**Calculated density, mean nearest-neighbour distance, minimum optical phonon frequency and band gap for crystals that contain rubidium**

The table listed the density, mean nearest-neighbour distance, minimum optical phonon frequency and band gap of 6 crystals that contain rubidium, calculated with r2SCAN in VASP.

```
crystal	density (g/cm³)	mean nearest-neighbour distance (Å)	min. optical phonon at Γ (cm⁻¹)	band gap (eV)
Cs2RbYF6 (Fm-3m)	4.103	2.46	-72.00	7.222
Rb2SnF6 (Fm-3m)	4.065	2.22	17.48	6.546
RbAu3Se2 (P-3m1)	7.780	2.67	35.00	1.809
RbCdSb (P4/nmm)	5.118	3.22	35.48	0.000
Rb2MnF6 (Fm-3m)	3.737	2.08	83.93	3.581
RbN2 (I4/mmm)	2.934	1.74	172.77	0.000
```

The highest density was calculated for RbAu3Se2, at 7.780 g/cm³, and the lowest density for RbN2, at 2.934 g/cm³. A larger mean nearest-neighbour distance mostly went together with a higher density. Compared with RbAu3Se2, RbCdSb had a larger mean nearest-neighbour distance, 3.22 Å against 2.67 Å, but a lower density, 5.118 g/cm³ against 7.780 g/cm³, contrary to the tendency.

The phonon frequencies in the table were recorded with imaginary values shown as negative ones. Any such value indicated that the structure was unstable in this form.